## Calculated volume per atom and density for crystals that contain silicon

Calculated volume per atom and density for 15 crystals that contain silicon (PBEsol, VASP). The mean atomic mass needs no calculation beyond the formula.

| crystal | structure | mean atomic mass (u) | volume per atom (Å³) | density (g/cm³) |
|---|---|---|---|---|
| Si4GeSn3 | Pm | 67.64 | 25.466 | 4.410 |
| SiGeSn2Se8 | Pmmm | 80.83 | 24.934 | 5.383 |
| Si5Ge5Pb2 | Pm | 76.50 | 24.112 | 5.268 |
| Y2FeRuSi2 | P-4m2 | 65.15 | 17.956 | 6.025 |
| CoWSi | half-Heusler | 90.29 | 13.890 | 10.793 |
| Hf2TaSiC2 | P3m1 | 98.34 | 13.621 | 11.988 |
| HfV2NiSi4 | Pm | 56.43 | 13.560 | 6.910 |
| Co3PdSi2Ge2 | Pm | 60.58 | 12.818 | 7.848 |
| Mn2WSiO7 | Cm | 39.44 | 12.534 | 5.225 |
| Ru3OsSi4 | Im-3m | 75.72 | 12.427 | 10.118 |
| Li2Ta2SiGeO10 | C2 | 39.78 | 12.314 | 5.364 |
| TaSi5C6 | P3m1 | 32.79 | 10.952 | 4.971 |
| Cd2SiO4 | Pbam | 45.27 | 10.847 | 6.931 |
| Zr5HfSi2O16 | I-4m2 | 39.45 | 10.443 | 6.273 |
| HfSi2SnO8 | I-4 | 40.11 | 9.694 | 6.871 |

In crystals whose mean atomic mass is higher, the volume per atom is mostly larger. Against the trend, Hf2TaSiC2 has a volume per atom of 13.621 Å³, smaller than the 25.466 Å³ of Si4GeSn3, even though its mean atomic mass of 98.34 u is higher than the 67.64 u of Si4GeSn3. For Si5Ge5Pb2 and Ru3OsSi4 the mean atomic mass is almost equal (76.50 u, 75.72 u), while the volume per atom is 24.112 Å³ for the first and 12.427 Å³ for the second.